## Calculated work function and density of states near the Fermi level of films with (110) faces

We report calculated work function and density of states near the Fermi level for 10 films with (110) faces. Calculations used LDA in VASP. Structural relaxation was performed with PBE before the property calculations.

\begin{tabular}{lrrrr}
\hline
crystal & crystal structure & film & work function (eV) & DOS within 0.2 eV of the Fermi level (states/eV per atom) \\
\hline
TiH2(110) & fluorite & 14.1 Å & 3.53 & 0.6 \\
TiNbSi4(110) & F222 & 4.2 Å & 4.38 & 0.8 \\
Al6In4Co5Ni5(110) & – & 10 Å, In at the surface & 4.42 & 0.5 \\
Ti2ZnPt(110) & P4mm & 9.1 Å & 4.61 & 0.9 \\
InSe(110) & rock salt & 10.5 Å & 4.63 & 0.4 \\
AlFe3(110) & Fm-3m & 6.1 Å & 5.02 & 1.1 \\
NiPtSiGe(110) & P4mm & 7.1 Å & 5.05 & 0.4 \\
Pd(110) & fcc & 11.1 Å & 5.18 & 2.3 \\
MoB4(110) & Immm & 5.1 Å & 5.21 & 0.4 \\
IrRu(110) & P4/mmm & 9.6 Å & 5.58 & 1.3 \\
\hline
\end{tabular}

Work function is almost the same for Pd(110) and MoB4(110) (5.18 eV, 5.21 eV), whereas their density of states near the Fermi level values are 2.3 states/eV per atom and 0.4 states/eV per atom. Within this table, density of states near the Fermi level does not follow work function in any evident way.